This table holds calculated values of the formation energy and mean nearest-neighbour distance for 9 crystals that contain antimony. The calculations were done in MACE at the MACE-MPA-0 level. The mean atomic mass follows from the formula and does not depend on the calculations.

```
crystal              formation energy (eV/atom)  mean nearest-neighbour distance (Å)  mean atomic mass (u)
Na2NbSbO6 (R-3)                         -2.1499                                2.075                  35.7
Al2InBSb2P2 (Pmm2)                      -0.0230                                2.343                  60.6
AlB2Sb3 (P3m1)                           0.3103                                2.373                  69.0
Mn3Co3Sb2As (P-62m)                     -0.0798                                2.463                  73.3
GaIn3Sb3P (Cm)                          -0.1161                                2.679                 101.3
Mn2Rh2Pb3Sb (Pm)                        -0.0126                                2.715                 132.4
PdSb (rock salt)                        -0.2529                                2.779                 114.1
LiSbSe2 (I4_1/amd)                      -0.6416                                2.845                  71.7
Cs2AuSbI6 (P4/mmm)                      -0.9057                                3.239                 134.6
```

For the mean nearest-neighbour distance, the two extremes are Cs2AuSbI6, at 3.239 Å, and Na2NbSbO6, at 2.075 Å. Crystals with a higher mean atomic mass mostly have a larger mean nearest-neighbour distance as well, although this is a tendency rather than a strict rule. Not every pair follows this. Although GaIn3Sb3P has a higher mean atomic mass than LiSbSe2 (101.3 u against 71.7 u), its mean nearest-neighbour distance is smaller (2.679 Å against 2.845 Å).